### Point defects in crystals that contain scandium, calculated maximum gap near the Fermi level and defect formation energy

Table lists 8 point defects in crystals that contain scandium with maximum gap near the Fermi level and defect formation energy, calculated with PBEsol in VASP.

| crystal | crystal structure | defect | max. gap near the Fermi level (eV) | defect formation energy (eV) |
|---|---|---|---|---|
| Sc7AlN8 | C2/m | Sc vacancy (site 1 of 4), cell of 31 atoms | 0.49 | 9.62 |
| LaSc2BiO6 | R3 | Bi interstitial, cell of 31 atoms | 0.68 | 5.96 |
| YSc2InN4 | Pmm2 | Ne interstitial, +2% biaxial strain in the (001) plane, cell of 33 atoms | 0.84 | 5.19 |
| ScAlN2 | Pmmm | Sc vacancy, +1.6% biaxial strain in the (100) plane, cell of 63 atoms | 0.97 | 9.07 |
| ScGaIn2O6 | R3 | In interstitial, cell of 41 atoms | 1.52 | 6.04 |
| ScInN2 | R-3m | Sc vacancy, cell of 27 atoms | 2.23 | 8.97 |
| ScAl2InN4 | I-4 | Sc-on-In antisite, cell of 32 atoms | 2.68 | -3.12 |
| Sc2O3 | R-3c | Sc interstitial, cell of 41 atoms | 3.42 | 11.18 |

Defect formation energy and maximum gap near the Fermi level show no consistent trend here. Of all entries, the Sc interstitial in Sc2O3 has the largest maximum gap near the Fermi level and the Sc vacancy in Sc7AlN8 the smallest (3.42 eV and 0.49 eV). Defect formation energy is almost the same for the Sc vacancy in ScAlN2 and the Sc vacancy in ScInN2, 9.07 eV and 8.97 eV. Maximum gap near the Fermi level differs clearly: 0.97 eV and 2.23 eV. Defect energies: neutral defects, atoms exchanged with the pure elements.